**Crystals of space group I-4m2: degree of spin polarisation near the Fermi level and maximum atomic spin moment**

Below are 14 crystals of space group I-4m2. For each, the table gives degree of spin polarisation near the Fermi level and maximum atomic spin moment as calculated with r2SCAN in VASP. Before these calculations, all structures had been relaxed with PBEsol.

```json
[
  {"crystal": "ErNbO4", "degree of spin polarisation (%)": 100, "max. spin moment of an atom (μB)": 2.9},
  {"crystal": "ErTaO4", "degree of spin polarisation (%)": 100, "max. spin moment of an atom (μB)": 2.9},
  {"crystal": "CsCoCuS2", "degree of spin polarisation (%)": 100, "max. spin moment of an atom (μB)": 2.2},
  {"crystal": "ErVO4", "degree of spin polarisation (%)": 96, "max. spin moment of an atom (μB)": 3.0},
  {"crystal": "SrLiMnAs2", "degree of spin polarisation (%)": 93, "max. spin moment of an atom (μB)": 3.9},
  {"crystal": "ErCoAgB2", "degree of spin polarisation (%)": 65, "max. spin moment of an atom (μB)": 2.7},
  {"crystal": "CoNi2Ir3Si3", "degree of spin polarisation (%)": 30, "max. spin moment of an atom (μB)": 1.5},
  {"crystal": "LaCoCuSi2", "degree of spin polarisation (%)": 30, "max. spin moment of an atom (μB)": 1.4},
  {"crystal": "GdCoAgB2", "degree of spin polarisation (%)": 24, "max. spin moment of an atom (μB)": 6.8},
  {"crystal": "LaCoCuGe2", "degree of spin polarisation (%)": 21, "max. spin moment of an atom (μB)": 1.6},
  {"crystal": "YCoAgB2", "degree of spin polarisation (%)": 12, "max. spin moment of an atom (μB)": 1.2},
  {"crystal": "ErCoAuB2", "degree of spin polarisation (%)": 8, "max. spin moment of an atom (μB)": 2.9},
  {"crystal": "GdScSi4", "degree of spin polarisation (%)": 3, "max. spin moment of an atom (μB)": 6.8},
  {"crystal": "LaGdSi4", "degree of spin polarisation (%)": 2, "max. spin moment of an atom (μB)": 6.8}
]
```

Degree of spin polarisation near the Fermi level says little about maximum atomic spin moment in this set. No clear pattern shows. Mean maximum atomic spin moment: 6.8 μB for the 3 crystals that contain gadolinium, 2.4 μB for the rest.